VASP was used to calculate the maximum shift of a host atom, density of states near the Fermi level and outward shift of the neighbours of 14 point defects in crystals that contain niobium with PBE+D3(BJ), and the results were entered in the table.

```json
[
  {"crystal": "NbMo2SnS8", "crystal structure": "P-6m2", "defect": "Mo vacancy, cell of 35 atoms", "max. shift of a host atom (Å)": 0.47, "DOS within 0.4 eV of the Fermi level (states/eV per atom)": 0.39, "mean outward shift of neighbours (Å)": 0.187},
  {"crystal": "NbSnSeS3", "crystal structure": "P3m1", "defect": "Se vacancy, cell of 23 atoms", "max. shift of a host atom (Å)": 0.38, "DOS within 0.4 eV of the Fermi level (states/eV per atom)": 0.28, "mean outward shift of neighbours (Å)": 0.325},
  {"crystal": "NbSnS4", "crystal structure": "P-3m1", "defect": "S vacancy (next to 3 Nb), cell of 23 atoms", "max. shift of a host atom (Å)": 0.37, "DOS within 0.4 eV of the Fermi level (states/eV per atom)": 0.28, "mean outward shift of neighbours (Å)": 0.342},
  {"crystal": "TaNbS4", "crystal structure": "P6_3/mmc", "defect": "S vacancy (next to 3 Nb), cell of 35 atoms", "max. shift of a host atom (Å)": 0.34, "DOS within 0.4 eV of the Fermi level (states/eV per atom)": 0.55, "mean outward shift of neighbours (Å)": 0.303},
  {"crystal": "NbAs2", "crystal structure": "I4/mmm", "defect": "As-on-Nb antisite, cell of 27 atoms", "max. shift of a host atom (Å)": 0.20, "DOS within 0.4 eV of the Fermi level (states/eV per atom)": 0.44, "mean outward shift of neighbours (Å)": 0.059},
  {"crystal": "NbWSeS3", "crystal structure": "P3m1", "defect": "Se-on-W antisite, cell of 24 atoms", "max. shift of a host atom (Å)": 0.19, "DOS within 0.4 eV of the Fermi level (states/eV per atom)": 0.50, "mean outward shift of neighbours (Å)": 0.101},
  {"crystal": "NbW3Se8", "crystal structure": "Pmm2", "defect": "Nb-on-Se antisite (site 2 of 4), cell of 24 atoms", "max. shift of a host atom (Å)": 0.18, "DOS within 0.4 eV of the Fermi level (states/eV per atom)": 0.19, "mean outward shift of neighbours (Å)": 0.013},
  {"crystal": "NbW3Se4S4", "crystal structure": "Pm", "defect": "S-on-W antisite (site 1 of 3), cell of 24 atoms", "max. shift of a host atom (Å)": 0.16, "DOS within 0.4 eV of the Fermi level (states/eV per atom)": 0.39, "mean outward shift of neighbours (Å)": 0.045},
  {"crystal": "NbWSe2S2", "crystal structure": "P3m1", "defect": "W vacancy, cell of 23 atoms", "max. shift of a host atom (Å)": 0.14, "DOS within 0.4 eV of the Fermi level (states/eV per atom)": 0.66, "mean outward shift of neighbours (Å)": 0.013},
  {"crystal": "NbMoS4", "crystal structure": "Pmma", "defect": "Nb vacancy, cell of 23 atoms", "max. shift of a host atom (Å)": 0.09, "DOS within 0.4 eV of the Fermi level (states/eV per atom)": 0.57, "mean outward shift of neighbours (Å)": 0.035},
  {"crystal": "NbSeS", "crystal structure": "P-6m2", "defect": "Nb vacancy (next to 6 S), cell of 23 atoms", "max. shift of a host atom (Å)": 0.08, "DOS within 0.4 eV of the Fermi level (states/eV per atom)": 0.62, "mean outward shift of neighbours (Å)": 0.030},
  {"crystal": "NbS2", "crystal structure": "P6_3/mmc", "defect": "Nb vacancy, cell of 23 atoms", "max. shift of a host atom (Å)": 0.06, "DOS within 0.4 eV of the Fermi level (states/eV per atom)": 0.61, "mean outward shift of neighbours (Å)": 0.012},
  {"crystal": "NbWMo2S8", "crystal structure": "Pmm2", "defect": "S-on-Mo antisite (site 1 of 2), cell of 24 atoms", "max. shift of a host atom (Å)": 0.06, "DOS within 0.4 eV of the Fermi level (states/eV per atom)": 0.38, "mean outward shift of neighbours (Å)": 0.039},
  {"crystal": "NbMo3S8", "crystal structure": "Pmm2", "defect": "S vacancy (site 4 of 4), cell of 23 atoms", "max. shift of a host atom (Å)": 0.05, "DOS within 0.4 eV of the Fermi level (states/eV per atom)": 0.33, "mean outward shift of neighbours (Å)": -0.019}
]
```

The table showed a tendency for crystals of larger maximum shift of a host atom to have a larger outward shift of the neighbours. Not every crystal followed this tendency. The Nb-on-Se antisite in NbW3Se8, with a maximum shift of a host atom of 0.18 Å, had a larger maximum shift of a host atom than the S-on-Mo antisite in NbWMo2S8 (0.06 Å), yet its outward shift of the neighbours of 0.013 Å was smaller than the 0.039 Å of the S-on-Mo antisite in NbWMo2S8. The S vacancy in NbSnS4 showed the largest outward shift of the neighbours in the table (0.342 Å), while the smallest outward shift of the neighbours, -0.019 Å, was found for the S vacancy in NbMo3S8.